The table below covers 11 point defects in crystals that contain oxygen. For each one it gives the maximum shift of a host atom and outward shift of the neighbours as I computed them with MACE-MPA-0 in MACE.

| crystal | crystal structure | defect | max. shift of a host atom (Å) | mean outward shift of neighbours (Å) |
|---|---|---|---|---|
| Mg3Zn4O7 | R3m | Mg vacancy (site 2 of 3), cell of 41 atoms | 0.29 | 0.269 |
| Sr2CaO3 | P-3m1 | Ca vacancy, −2.4% biaxial strain in the (0001) plane, cell of 23 atoms | 0.20 | 0.204 |
| In2O3 | Pbca | In vacancy (site 1 of 2), cell of 39 atoms | 0.25 | 0.189 |
| Mg3CdO4 | Pm | Cd vacancy, cell of 31 atoms | 0.31 | 0.112 |
| BaZrO3 | cubic perovskite | O vacancy, cell of 39 atoms | 0.09 | 0.067 |
| Ba3Ti2TaO9 | P-3m1 | Ba vacancy (site 1 of 2), cell of 29 atoms | 0.25 | 0.028 |
| InCu7O4 | P2/m | Cu vacancy (site 4 of 4), cell of 23 atoms | 0.10 | -0.001 |
| Mg2Zn3O5 | I-4m2 | Mg-on-Zn antisite (site 1 of 2), cell of 50 atoms | 0.03 | -0.020 |
| Zr3HfO8 | Amm2 | Hf-on-Zr antisite (site 1 of 2), cell of 24 atoms | 0.03 | -0.033 |
| HfSnO4 | F-43m | Hf vacancy, cell of 23 atoms | 0.24 | -0.243 |
| TiSiO4 | P-6m2 | O vacancy (next to 2 Si), cell of 35 atoms | 0.41 | -0.406 |

Of all the entries, the Mg vacancy in Mg3Zn4O7 comes out with the largest outward shift of the neighbours (0.269 Å), while the smallest outward shift of the neighbours belongs to the O vacancy in TiSiO4 (-0.406 Å). In this set, the outward shift of the neighbours and the maximum shift of a host atom don't seem to be connected in any obvious way.